## Results for crystals that contain oxygen: band gap and effective electron mass

All values in the table were calculated with r2SCAN+rVV10 using VASP. They cover the band gap and effective electron mass of 11 crystals that contain oxygen. The structures used here come from an earlier relaxation with PBEsol.

```
crystal,band gap (eV),electron mass (mₑ)
LuNbO4 (I4_1/amd),4.52,1.0
Lu2ScAlO6 (I4/m),4.12,0.9
LaScAl2O6 (Imm2),4.23,1.6
LiMgAgC2O6 (R3),2.89,0.9
LuYO3 (R32),4.79,0.5
SnTeO4 (Cmmm),0.78,0.4
LaLu2AlO6 (I4/m),2.58,0.4
BaSc2HfO6 (R32),3.42,0.5
Ba2HfPbO6 (P4/mmm),0.88,0.2
HfGeO4 (P-4m2),1.62,0.3
BaSr2Sn3O9 (P4/mmm),1.96,0.2
```

The effective electron mass follows the band gap in most cases: a larger band gap, a larger effective electron mass. Compare BaSr2Sn3O9 and SnTeO4: band gap 1.96 eV and 0.78 eV, effective electron mass 0.2 mₑ and 0.4 mₑ. Despite the larger band gap, BaSr2Sn3O9 has the smaller effective electron mass. LuYO3 versus Lu2ScAlO6 is a further counterexample: the band gap is larger for LuYO3 (4.79 eV against 4.12 eV), whereas the effective electron mass is smaller for LuYO3 (0.5 mₑ against 0.9 mₑ). Of the entries, 4 contain lutetium. Their mean band gap is 4.00 eV, compared with 2.25 eV for the remainder. In the table, SnTeO4 has the smallest band gap, 0.78 eV, and LuYO3 the largest, 4.79 eV.